Calculated distance to the site's neighbours, maximum atomic spin moment and density of states near the Fermi level of point defects in crystals that contain cobalt

Calculated values of the distance to the site's neighbours, maximum atomic spin moment and density of states near the Fermi level are reported for 11 point defects in crystals that contain cobalt. The unnamed code was used throughout, with PBEsol as the method.

```
crystal    crystal structure                      defect  mean distance to neighbours (Å)  max. spin moment of an atom (μB)  DOS within 0.4 eV of the Fermi level (states/eV per atom)
Co                       fcc  Re-doped, cell of 27 atoms                             2.48                             1.690                                                       1.23
Fe3Co5Pd2               P3m1                    11.1% Cu                             2.55                             2.724                                                       1.16
CoPt                  P4/mmm  Al-doped, cell of 32 atoms                             2.67                             1.903                                                       1.12
FeCoPt2               P4/mmm  Ga-doped, cell of 32 atoms                             2.69                             2.998                                                       0.88
CoCu4                   C2/m                    4.17% Ni                             2.50                             1.394                                                       0.73
Fe2CoGe                F-43m  Ni-doped, cell of 32 atoms                             2.43                             2.671                                                       0.66
MnCoTeC               Pmn2_1   N-doped, cell of 32 atoms                             1.93                             2.029                                                       0.62
TiAlCo2              Heusler  Si-doped, cell of 32 atoms                             2.45                             0.648                                                       0.57
MnAlCo2              Heusler                    12.5% Ni                             2.46                             2.692                                                       0.56
La2MgCoO6                R-3  Ir-doped, cell of 40 atoms                             1.94                             0.868                                                       0.42
CoPtO2                  R-3m                    14.3% Ni                             1.93                             0.864                                                       0.31
```

For Re-doped Co and CoCu4 with 4.17% Ni, the distance to the site's neighbours is practically identical, at 2.48 Å and 2.50 Å, whereas the density of states near the Fermi level differs markedly, at 1.23 states/eV per atom and 0.73 states/eV per atom. On the whole, crystals with a larger distance to the site's neighbours are found to have a higher density of states near the Fermi level.

An exception is found for Ga-doped FeCoPt2 and Re-doped Co. The distance to the site's neighbours of Ga-doped FeCoPt2 is larger (2.69 Å against 2.48 Å), yet its density of states near the Fermi level is lower (0.88 states/eV per atom against 1.23 states/eV per atom). The trend is not followed by MnAlCo2 with 12.5% Ni and Ni-doped Fe2CoGe either. With 2.46 Å, MnAlCo2 with 12.5% Ni has the larger distance to the site's neighbours of the two (compared with 2.43 Å for Ni-doped Fe2CoGe), but its density of states near the Fermi level of 0.56 states/eV per atom is lower than that of Ni-doped Fe2CoGe, 0.66 states/eV per atom.